**Calculated substitution energy and gap between filled and empty levels, point defects in crystals that contain fluorine**

Calculated values of substitution energy and gap between filled and empty levels for 20 point defects in crystals that contain fluorine are given below. All runs used PBEsol in VASP.

```
crystal,crystal structure,defect,substitution energy (eV),gap between filled and empty levels (eV)
CsF,rock salt,"Ba-doped, cell of 32 atoms",0.21,0.00
KNaMg2F6,P4/mmm,"Rb-doped, cell of 40 atoms",0.16,6.52
ZrVF6,Fm-3m,"Ta-doped, cell of 32 atoms",4.16,0.10
KMgF3,cubic perovskite,"Al-doped, cell of 35 atoms",3.54,0.00
NaIO2F2,Cmcm,"Pb-doped, cell of 24 atoms",2.94,0.00
VOF,R-3m,"Ti-doped, cell of 24 atoms",-1.56,0.00
CaZnF4,Cmmm,"Ag-doped, cell of 24 atoms",8.66,0.00
CsKH2F4,I422,"Ca-doped, cell of 32 atoms",0.76,0.00
Mg3Br4F2,I4/mmm,"I-doped, cell of 36 atoms",0.70,3.04
KLaF4,Pmn2_1,"Na-doped, cell of 24 atoms",0.24,6.60
LiHF2,R-3m,"O-doped, cell of 32 atoms",4.05,0.00
SrF2,I4/mmm,"Pb-doped, −2.25% biaxial strain in the (001) plane, cell of 24 atoms",4.82,5.83
CaF2,fluorite,"Pb-doped, cell of 48 atoms",5.03,5.96
PaNa3F8,I4/mmm,"Ba-doped, cell of 24 atoms",-1.39,0.00
BeF2,P6_222,"Ga-doped, cell of 27 atoms",4.65,0.67
PbBrF,P4/nmm,"Cl-doped, cell of 24 atoms",-0.21,2.55
RbCdF3,cubic perovskite,"In-doped, cell of 35 atoms",0.09,0.00
NaHF2,R-3m,"Li-doped, cell of 32 atoms",-0.15,6.93
SrCdF4,R-3m,"Sc-doped, cell of 24 atoms",0.67,0.00
NiF2,P4_2/mnm,"Au-doped, cell of 24 atoms",3.46,0.10
```

Ag-doped CaZnF4 came out with the highest substitution energy (8.66 eV), while Ti-doped VOF had the lowest substitution energy (-1.56 eV). No clear tendency linked the substitution energy to the gap between filled and empty levels among these crystals. Neutral defects only. Energies are for atoms exchanged with the pure elements.